The table below lists the band gap, electron affinity and ionisation energy of 16 films with (001) faces. All values were calculated with HSE06@PBE in GPAW. A different method, LDA, had been used to relax the crystal structures before these calculations were made.

| crystal | crystal structure | film | band gap (eV) | electron affinity (eV) | ionisation energy (eV) |
|---|---|---|---|---|---|
| RbF(001) | rock salt | 10.9 Å | 6.801 | 0.6 | 7.419 |
| PdPtSe2S2(001) | P2_1/c | 8.4 Å | 0.565 | 4.7 | 5.249 |
| MgCdO2(001) | – | 8 Å, Cd at the surface | 1.526 | 2.4 | 3.948 |
| NaF(001) | rock salt | 6.8 Å | 7.798 | 0.8 | 8.634 |
| Ba2SnO4(001) | I4/mmm | 13.2 Å | 4.056 | 0.9 | 4.996 |
| BaCO3(001) | Pnma | 13.3 Å | 4.943 | 0.5 | 5.492 |
| Mg4ZnO5(001) | Immm | 22.1 Å | 3.644 | 2.3 | 5.912 |
| PbS(001) | rock salt | 14.6 Å | 1.020 | 3.3 | 4.355 |
| HfO2(001) | rutile | 6.4 Å | 5.859 | 1.8 | 7.679 |
| MgSiO3(001) | Pnma | 9.5 Å | 5.441 | 2.6 | 8.053 |
| WPbO4(001) | I4_1/a | 8.7 Å | 4.001 | 3.3 | 7.343 |
| AlGaInN3(001) | P2_1 | 14.6 Å | 2.944 | 4.0 | 6.916 |
| ZnSnO3(001) | C2/m | 17.4 Å | 3.139 | 6.0 | 9.098 |
| TaNO(001) | P2_1/c | 5.1 Å | 3.259 | 4.4 | 7.622 |
| Ta2O5(001) | C2/m | 3.4 Å | 2.819 | 3.6 | 6.434 |
| ZrSO(001) | P2_13 | 8.5 Å | 3.250 | 2.2 | 5.416 |

As a rule, crystals with a larger electron affinity are seen to have a smaller band gap, although there are exceptions. Not all crystals follow the trend, as TaNO(001) and MgCdO2(001) show. The electron affinity is larger for TaNO(001) (4.4 eV versus 2.4 eV), but the band gap of TaNO(001), 3.259 eV, is larger than that of MgCdO2(001), 1.526 eV. Another exception is seen when ZnSnO3(001) is compared with PbS(001). Although the electron affinity of ZnSnO3(001) is larger (6.0 eV versus 3.3 eV), the band gap of ZnSnO3(001) is larger, with 3.139 eV against 1.020 eV. If only the 3 crystals that contain sulfur are considered, a mean band gap of 1.612 eV is obtained, compared with 4.325 eV for the remaining crystals.